**The Fermi velocities of crystals of three elements**

For 10 crystals of three elements I calculated the Fermi velocities with rSCAN, using GPAW 26.7.0, and the following table sets out the results. These values rest on structures that had already been relaxed, using PBEsol rather than the present method. I have included the mean atomic mass, but it was not calculated in the same sense as the other columns. It comes from the formula alone.

```
crystal            mean Fermi velocity (×10⁵ m/s)  mean atomic mass (u)
Ni2PF (R-3m)                                  2.5                    42
ScNbGe2 (Amm2)                                3.9                    71
TaNbC2 (P4/mmm)                               9.1                    74
ZrTiN2 (R-3m)                                 7.1                    42
TiNiSi2 (P4/mmm)                              4.4                    41
KVSe2 (R3m)                                   1.0                    62
HfAlPd2 (Heusler)                             4.9                   105
LaMgGa (P-6m2)                                3.2                    78
GeSn2Pb (P3m1)                                4.2                   129
SrMg2Tl (P4/mmm)                              7.1                    85
```

Here mean atomic mass and Fermi velocity do not follow each other in any obvious way.